A table of effective electron mass, minimum direct gap and effective hole mass for crystals of space group I-4 that contain sulfur

The table below lists the effective electron mass, minimum direct gap and effective hole mass of 9 crystals of space group I-4 that contain sulfur, and every value in it was calculated with HSE06 in VASP.

| crystal | electron mass (mₑ) | minimum direct gap (eV) | hole mass (mₑ) |
|---|---|---|---|
| In4SeC2S | 0.10 | 1.3 | 0.223 |
| AlGaAu2S4 | 0.17 | 1.5 | 0.560 |
| Cu2ZnSnS4 | 0.18 | 1.5 | 0.435 |
| InAg2BS4 | 0.21 | 2.4 | 0.760 |
| BeAg2SnS4 | 0.23 | 2.2 | 0.672 |
| Na2AlGaS4 | 0.30 | 4.3 | 0.738 |
| Al4SeC2S | 0.31 | 2.3 | 0.449 |
| Ga4SeC2S | 0.31 | 2.2 | 0.315 |
| Li2InBS4 | 0.42 | 4.2 | 0.696 |

Reading down the column, we find that the effective electron mass is largest for Li2InBS4, at 0.42 mₑ, and smallest for In4SeC2S, at 0.10 mₑ. There is a clear trend between the minimum direct gap and the effective electron mass. On the whole, the crystals with a larger minimum direct gap also show a larger effective electron mass. The comparison of InAg2BS4 with Ga4SeC2S goes against the trend. Although InAg2BS4 has the larger minimum direct gap of the two, 2.4 eV rather than 2.2 eV, its effective electron mass is smaller: 0.21 mₑ against 0.31 mₑ.